The table below lists volume per atom, formation energy, elastic constant C33 and Young's modulus for 19 crystals of space group P3m1. All values are calculated, using MACE-MPA-0 in MACE.

<table>
<tr><th>crystal</th><th>volume per atom (Å³)</th><th>formation energy (eV/atom)</th><th>C33 (GPa)</th><th>Young's modulus (GPa)</th></tr>
<tr><td>Cu5AuI6</td><td>29.15</td><td>−0.2345</td><td>67</td><td>31.6</td></tr>
<tr><td>Mg2SeS</td><td>25.16</td><td>−1.3339</td><td>69</td><td>45.3</td></tr>
<tr><td>ZnCd2Te3</td><td>34.41</td><td>−0.4778</td><td>69</td><td>36.4</td></tr>
<tr><td>Mg3HgSe2S2</td><td>26.22</td><td>−1.0174</td><td>78</td><td>46.8</td></tr>
<tr><td>YAlAsN</td><td>20.69</td><td>−1.1135</td><td>96</td><td>46.9</td></tr>
<tr><td>MgZnCd2S4</td><td>23.94</td><td>−0.8617</td><td>98</td><td>48.3</td></tr>
<tr><td>GaIn2P3</td><td>24.84</td><td>−0.2670</td><td>128</td><td>80.8</td></tr>
<tr><td>CaTiTeO2</td><td>16.60</td><td>−2.3341</td><td>130</td><td>68.9</td></tr>
<tr><td>GaBSbP</td><td>19.92</td><td>−0.0023</td><td>150</td><td>105.9</td></tr>
<tr><td>Mg4SiSn3N8</td><td>13.51</td><td>−0.4695</td><td>180</td><td>150.7</td></tr>
<tr><td>Co5Pt3SiGe3</td><td>13.26</td><td>−0.2445</td><td>199</td><td>91.0</td></tr>
<tr><td>ZrWC2</td><td>14.03</td><td>−0.0075</td><td>227</td><td>72.5</td></tr>
<tr><td>TiNbN2</td><td>12.42</td><td>−1.1438</td><td>274</td><td>155.1</td></tr>
<tr><td>Al3NiPt4</td><td>14.60</td><td>−0.6249</td><td>337</td><td>144.0</td></tr>
<tr><td>Co3Ru2W</td><td>12.95</td><td>0.1746</td><td>396</td><td>259.8</td></tr>
<tr><td>HfNb2CN2</td><td>11.33</td><td>−1.0872</td><td>440</td><td>331.7</td></tr>
<tr><td>Zr2Nb4C3N3</td><td>11.51</td><td>−0.9268</td><td>493</td><td>380.0</td></tr>
<tr><td>Hf2TiC2N</td><td>11.58</td><td>−1.2702</td><td>505</td><td>450.3</td></tr>
<tr><td>HfTiMo2CN3</td><td>10.66</td><td>−0.6927</td><td>645</td><td>287.6</td></tr>
</table>

For elastic constant C33, HfTiMo2CN3 is at the top with 645 GPa. Cu5AuI6 is at the bottom with 67 GPa. Crystals with a higher elastic constant C33 mostly have a higher Young's modulus as well. It's a tendency, not a rule. It doesn't hold for every pair. ZrWC2 has an elastic constant C33 of 227 GPa and GaBSbP one of 150 GPa. Still, the Young's modulus of ZrWC2 (72.5 GPa) is lower than that of GaBSbP (105.9 GPa). Group the crystals by whether they contain hafnium. The 3 that do have a mean elastic constant C33 of 530 GPa. The others come to 187 GPa.

These calculations do not show whether all of these crystals can be made. Some exist only on paper.